# Computed maximum zone-centre phonon frequency without LO shift and mean nearest-neighbour distance of crystals of space group Pmmm that contain nitrogen

For 11 crystals of space group Pmmm that contain nitrogen, I calculated the maximum zone-centre phonon frequency without LO shift and mean nearest-neighbour distance with MACE-MPA-0 in MACE 0.3.16, and the results are in the table below.

| crystal | max. phonon at Γ, no LO shift (cm⁻¹) | mean nearest-neighbour distance (Å) |
|---|---|---|
| ZrHf3C3N | 645.37 | 2.3064 |
| ZrHfNb2N4 | 514.17 | 2.2214 |
| ZrHfTi2N4 | 578.98 | 2.1953 |
| YScAl2N4 | 686.04 | 2.1872 |
| TaNb3N4 | 556.46 | 2.1751 |
| Sc3AlN4 | 648.72 | 2.1744 |
| Ti3NbN4 | 561.77 | 2.1221 |
| YAl2GaN4 | 699.65 | 2.1195 |
| Ti4CN3 | 667.80 | 2.1165 |
| HfTi2CrN4 | 497.94 | 2.0853 |
| Mn3Al2Co3N2 | 576.14 | 2.0323 |

Between the maximum zone-centre phonon frequency without LO shift and the mean nearest-neighbour distance there is no clear connection in these results.